The table lists the distance to the site's neighbours and change in volume per atom of 12 point defects in crystals that contain sulfur, calculated with PBE+D3(BJ) in VASP 6.6.1.

| crystal | crystal structure | defect | mean distance to neighbours (Å) | change in volume (%) |
|---|---|---|---|---|
| Mo2SeS3 | Pmn2_1 | N-doped, cell of 24 atoms | 2.0077 | -1.4 |
| Al2SeS | P-6m2 | Br-doped, cell of 32 atoms | 2.6354 | -0.4 |
| WMoSe2S2 | P-6m2 | N-doped, cell of 24 atoms | 2.0260 | -1.3 |
| NbWSe2S2 | P-6m2 | 25% Br | 2.6311 | 0.3 |
| HfS2 | CdI2 type | 25% Cl | 2.6181 | -1.4 |
| WMo3Se2S6 | P3m1 | 16.7% N | 1.9929 | -1.2 |
| TaMoS4 | P-6m2 | Ga-doped, cell of 24 atoms | 2.4737 | 2.2 |
| SnSeS | P3m1 | 20% Br | 2.9623 | 2.9 |
| W4Se5S3 | P3m1 | 20% Cl | 2.5880 | -0.7 |
| Ga3InSe3S | P3m1 | Sn-doped, cell of 32 atoms | 2.6447 | -0.4 |
| GeSn4Se5S5 | P3m1 | 25% Bi | 2.8409 | 1.0 |
| WMo3Te4S4 | Pm | 12.5% P | 2.4135 | -1.1 |

At the top of the distance to the site's neighbours scale stands SnSeS with 20% Br with 2.9623 Å, at the bottom WMo3Se2S6 with 16.7% N with 1.9929 Å. Crystals with a larger distance to the site's neighbours tend to have a larger change in volume per atom as well. Compared with Ga-doped TaMoS4, Br-doped Al2SeS has a larger distance to the site's neighbours (2.6354 Å against 2.4737 Å) but a smaller change in volume per atom (-0.4 % against 2.2 %), contrary to the trend.